For 10 crystals of space group Cm, the formation energy and band gap were computed with PBEsol. The program used was ABINIT 10.8.3. The table summarises the results. We should point out that the mean atomic mass is simply obtained from the formula and was not calculated.

```
crystal      mean atomic mass (u)  formation energy (eV/atom)  band gap (eV)
Y2VAlO7                     33.43                     -3.1665           2.92
AlGa5N6                     38.30                     -0.7715           2.24
HfSiC2                      57.65                     -0.0507           0.78
Al3Ga3Sb2P4                 54.79                     -0.3381           0.75
AlGaInSb3                   96.13                     -0.0980           0.25
GaIn2N3                     56.90                     -0.1809           0.18
ZrHfTi2N4                   52.68                     -1.9271           0.00
NbVO4                       34.64                     -2.5532           0.00
GaInBiP                    106.12                     -0.0516           0.00
TiSiAs2O                    48.36                     -0.9545           0.00
```

There is a general tendency for the mean atomic mass to be higher where the formation energy is higher. The trend does not hold for AlGa5N6 and ZrHfTi2N4. Although the formation energy of AlGa5N6 is higher (-0.7715 eV/atom compared with -1.9271 eV/atom), its mean atomic mass of 38.30 u is lower than the 52.68 u of ZrHfTi2N4. It is useful to divide the table into two groups. For the 3 crystals that contain oxygen, the mean formation energy is -2.2247 eV/atom. For the other crystals it is -0.4883 eV/atom.